## Calculated volume per atom and formation energy across crystals of space group Im-3m

The table lists the volume per atom and formation energy of 10 crystals of space group Im-3m, which we calculate with PET-OMat-S in UPET 0.3.1. We derive the mean atomic mass from the formula, not from the calculations.

```
crystal	volume per atom (Å³)	mean atomic mass (u)	formation energy (eV/atom)
In7Pd3	22.284	112.3	-0.38
Tl4Pt	30.673	202.5	0.10
GaNi4Ge3	12.853	65.3	-0.13
Ga7Pd3	17.842	80.7	-0.41
Fe7Co	11.479	56.2	-0.02
Hg4Pt	25.898	199.5	-0.07
Zn4Cr3Cu	14.221	60.1	0.22
AlFe3Co4	11.572	53.8	-0.19
Ca4LiB3N6	12.973	20.3	-1.21
Zr4Co7Ge6	14.430	71.4	-0.60
```

Crystals with a higher mean atomic mass mostly have a larger volume per atom as well. An exception is Fe7Co, whose mean atomic mass of 56.2 u is higher than that of Ca4LiB3N6 (20.3 u), while its volume per atom, 11.479 Å³, is smaller than that of Ca4LiB3N6, 12.973 Å³. The volume per atom reaches its maximum for Tl4Pt (30.673 Å³) and its minimum for Fe7Co (11.479 Å³).